**Computed maximum gap near the Fermi level, maximum atomic spin moment, distance to the site's neighbours and change in volume per atom for point defects in crystals that contain arsenic**

Using r2SCAN as implemented in the unnamed plane-wave code, we obtain the maximum gap near the Fermi level, maximum atomic spin moment, distance to the site's neighbours and change in volume per atom of 10 point defects in crystals that contain arsenic, shown in the table.

```
crystal       crystal structure                      defect  max. gap near the Fermi level (eV)  max. spin moment of an atom (μB)  mean distance to neighbours (Å)  change in volume (%)
Sr3As2O8                   R-3m  Sn-doped, cell of 26 atoms                                 3.6                               0.3                            1.928                 3.033
Al8SbAs7                     C2  Pb-doped, cell of 32 atoms                                 0.8                               0.1                            2.812                 2.375
K2GeAs2                    Ibam  Sn-doped, cell of 30 atoms                                 0.7                               0.2                            2.682                 2.144
LuAsO4                 I4_1/amd  Mo-doped, cell of 48 atoms                                 3.5                               0.4                            1.821                 1.130
Li3AsO4                  Pmn2_1   N-doped, cell of 32 atoms                                 2.6                               0.6                            1.966                 0.983
MgGeAs2                   I-42d  Ta-doped, cell of 32 atoms                                 0.6                               0.5                            2.481                 0.903
AlGaIn2As2P2               Fmm2  Fe-doped, cell of 32 atoms                                 0.3                               3.5                            2.403                -0.196
InAs                zinc blende                    6.25% Nb                                 0.4                               1.2                            2.565                -0.302
AlGa2InAs4                P-4m2  Ti-doped, cell of 32 atoms                                 0.3                               0.8                            2.525                -0.777
Tl3AsSe3                    R3m  Ti-doped, cell of 28 atoms                                 0.4                               0.6                            2.502                -2.231
```

The data show a broad trend in which the maximum atomic spin moment is smaller where the change in volume per atom is larger. The tendency does not hold for Fe-doped AlGaIn2As2P2 and Ti-doped Tl3AsSe3. With a change in volume per atom of -0.196 %, Fe-doped AlGaIn2As2P2 exceeds Ti-doped Tl3AsSe3 (-2.231 %) in this respect, but its maximum atomic spin moment of 3.5 μB is larger than that of Ti-doped Tl3AsSe3, which is 0.6 μB. Fe-doped AlGaIn2As2P2 has the largest maximum atomic spin moment in the table (3.5 μB), and Pb-doped Al8SbAs7 has the smallest maximum atomic spin moment (0.1 μB).